# Results for crystals that contain tellurium: minimum direct gap and mean nearest-neighbour distance

Listed below are the calculated minimum direct gap and mean nearest-neighbour distance of 11 crystals that contain tellurium. All values come from LDA calculations carried out in SIESTA.

```
crystal              minimum direct gap (eV)  mean nearest-neighbour distance (Å)
Li5InTeN2 (P4/mmm)                     0.975                                2.127
Zn5Te2SeS2 (R3m)                       0.347                                2.395
Be2Cd4Te3Se3 (P3m1)                    0.340                                2.479
Mg2Sc2Te2S3 (P-3m1)                    1.651                                2.526
Cd5TeSe2S2 (Imm2)                      0.338                                2.568
Cd5TeSe2S2 (I-4m2)                     0.511                                2.572
Mg7HgTe2Se6 (Amm2)                     1.614                                2.585
Mg2TeSe (R3m)                          1.727                                2.622
Cd2PbTe2Se (Imm2)                      1.095                                2.761
Ca4Te3Se (Pm-3m)                       1.469                                3.061
SnBi2Te4 (R-3m)                        0.275                                3.090
```

Among these crystals, the minimum direct gap of Mg2TeSe is the largest, at 1.727 eV. That of SnBi2Te4 is the smallest, at 0.275 eV. No clear connection between the mean nearest-neighbour distance and the minimum direct gap can be seen among these crystals.

For the 3 crystals that contain magnesium, the minimum direct gap averages 1.664 eV. The other crystals average 0.669 eV. For Cd5TeSe2S2 (I-4m2) and Mg7HgTe2Se6, the mean nearest-neighbour distance is nearly equal (2.572 Å and 2.585 Å), while the minimum direct gap differs markedly (0.511 eV and 1.614 eV).